The table below lists the bulk modulus and mean nearest-neighbour distance of 10 crystals of space group Pm-3m, all calculated with PBE in VASP 6.6.1.

| crystal | bulk modulus (GPa) | mean nearest-neighbour distance (Å) |
|---|---|---|
| Ta3NbC4 | 319.96 | 2.2397 |
| BaSr3S4 | 46.47 | 3.0886 |
| Mg3ZnN | 71.20 | 2.3220 |
| Sr3PbO | 41.46 | 2.8212 |
| Ag8SeS3 | 62.77 | 2.7087 |
| ScGe4Sn3 | 59.50 | 2.8780 |
| Ba3SiS | 27.19 | 3.2352 |
| SiGe3C4 | 180.77 | 2.1533 |
| CaSn3S4 | 56.06 | 2.9051 |
| YSc3N | 76.23 | 2.5152 |

The largest mean nearest-neighbour distance in the table belongs to Ba3SiS (3.2352 Å), and the smallest to SiGe3C4 (2.1533 Å). Crystals with a larger mean nearest-neighbour distance mostly have a lower bulk modulus, although the trend is not strict. One exception to this is CaSn3S4, which has a larger mean nearest-neighbour distance than Sr3PbO (2.9051 Å against 2.8212 Å), yet its bulk modulus of 56.06 GPa is higher than the 41.46 GPa of Sr3PbO.